## A table of lattice parameter a and minimum optical phonon frequency for crystals of space group R3m that contain phosphorus

For this exercise we take 14 crystals of space group R3m that contain phosphorus and tabulate their lattice parameter a and minimum optical phonon frequency, values that were calculated with PET-MAD-S 1.6+D3(BJ) using UPET 0.3.1.

```
crystal	a (Å)	min. optical phonon at Γ (cm⁻¹)
In8As5P3	4.2383	22.75
In5Sb3P2	4.4063	26.87
CdHgPCl	4.2681	33.22
In5As2P3	4.2066	33.86
SnPbAsP	4.0762	35.67
SnPbP2	3.9968	40.04
Ga5SbAs2P2	3.9841	41.01
Al7GaP8	3.8505	47.48
Zn2PBr	3.9673	56.39
Al5AsP4	3.8813	63.99
SiPbP2	3.7484	65.94
AlGaSbP	4.0691	72.39
Al2AsP	3.9244	89.91
GaAlP2	3.8447	92.95
```

The lattice parameter a and the minimum optical phonon frequency tend to move in opposite directions: where the lattice parameter a is larger, the minimum optical phonon frequency is usually lower. AlGaSbP and Al7GaP8 go against this tendency. AlGaSbP has the larger lattice parameter a (4.0691 Å against 3.8505 Å), yet its minimum optical phonon frequency is higher: 72.39 cm⁻¹ against 47.48 cm⁻¹. We find another departure from the pattern in Al2AsP and SiPbP2. With 3.9244 Å, the lattice parameter a of Al2AsP is larger than the 3.7484 Å of SiPbP2, and yet the minimum optical phonon frequency of Al2AsP, 89.91 cm⁻¹, is higher than that of SiPbP2, 65.94 cm⁻¹.